## Work function and density of states near the Fermi level of films that contain indium

This table reports the work function and density of states near the Fermi level of 7 films that contain indium, calculated with PBE using GPAW. Prior to computing the properties, each structure was relaxed with PBEsol.

```
crystal         crystal structure    film  work function (eV)  DOS within 0.2 eV of the Fermi level (states/eV per atom)
GaInTe2(11-20)               R-3m   8.5 Å                 4.4                                                       0.38
In3Sn(010)                     Cm   5.5 Å                 4.1                                                       0.71
InSn(010)                    C2/m  11.5 Å                 3.8                                                       0.41
AlInCO(11-20)                P3m1   8.5 Å                 4.3                                                       0.15
GaInPt(110)          half-Heusler  10.9 Å                 4.4                                                       0.45
ZnIn2(101)                 I4/mcm   8.4 Å                 4.0                                                       0.42
HfIn(010)                    Pnma   8.2 Å                 4.2                                                       1.04
```

Here the density of states near the Fermi level and the work function appear to be largely unrelated.